The table lists 12 point defects in crystals that contain selenium. For each crystal it gives the distance to the site's neighbours and maximum atomic spin moment. All values were calculated with r2SCAN+D3(BJ) in VASP 6.6.1.

| crystal | crystal structure | defect | mean distance to neighbours (Å) | max. spin moment of an atom (μB) |
|---|---|---|---|---|
| CdPSe3 | R-3 | 12.5% S | 2.348 | 0.169 |
| Al2TeSe | P6_3mc | Sb-doped, cell of 32 atoms | 2.613 | 0.174 |
| W4Se5S3 | P3m1 | Bi-doped, cell of 36 atoms | 2.872 | 0.176 |
| InSe | P6_3/mmc | Sr-doped, cell of 32 atoms | 2.990 | 0.187 |
| Li4PbSe2I2 | P4/mmm | 25% Sb | 2.758 | 0.250 |
| W4Se3S5 | Cm | 12.5% Sb | 2.614 | 0.252 |
| SiSe2 | P2_1/c | 3.12% Cl | 2.601 | 0.255 |
| SbSeI | Pnma | 12.5% Te | 3.001 | 0.404 |
| BiSeI | Pnma | S-doped, cell of 24 atoms | 2.786 | 0.447 |
| MoSe2 | P6_3/mmc | Rh-doped, cell of 24 atoms | 2.541 | 0.819 |
| VSnSe2S2 | P-3m1 | Al-doped, cell of 24 atoms | 2.422 | 1.266 |
| ZrPt2Se6 | P-3m1 | V-doped, cell of 36 atoms | 2.585 | 1.794 |

In this table, the maximum atomic spin moment and the distance to the site's neighbours show no clear relation.